Crystals of 5 elements and their calculated effective hole mass and band gap

The table below contains 10 crystals of 5 elements, together with their effective hole mass and band gap as calculated in GPAW 26.7.0 with PBE. All calculations use crystal structures that had previously been relaxed with LDA. The column of mean atomic mass requires no calculation, as it is determined by the formula.

| crystal | structure | hole mass (mₑ) | band gap (eV) | mean atomic mass (u) |
|---|---|---|---|---|
| Ba2SrCaTi4O12 | Imm2 | 1.2 | 2.067 | 39.3 |
| NaLiTaNbO6 | R3 | 2.5 | 3.276 | 40.0 |
| ScAl6Ga3In2P12 | P1 | 0.5 | 1.586 | 42.4 |
| ZrTiCd2S2O4 | I4mm | 1.1 | 0.862 | 49.2 |
| ZrTiSn2S2O4 | I4mm | 0.4 | 0.482 | 50.5 |
| Zn8Cd2TeSe4S5 | Pm | 0.3 | 1.068 | 67.6 |
| Zn5CdTeSe3S2 | Cm | 0.3 | 0.861 | 72.3 |
| Zn8Cd2Te3Se4S3 | Pm | 0.4 | 0.751 | 77.1 |
| Zn5CdTe2Se3S | Cm | 0.3 | 1.042 | 80.3 |
| Zn8Cd2Te5Se4S | Pm | 0.3 | 0.605 | 86.7 |

As a general tendency, the mean atomic mass is lower where the band gap is larger. An exception is found in Zn5CdTe2Se3S and ZrTiSn2S2O4: although the band gap of Zn5CdTe2Se3S is larger (1.042 eV against 0.482 eV), its mean atomic mass is higher than that of ZrTiSn2S2O4 (80.3 u against 50.5 u). Calculations of this kind do not show whether all of these crystals can be made, and some of them exist only on paper.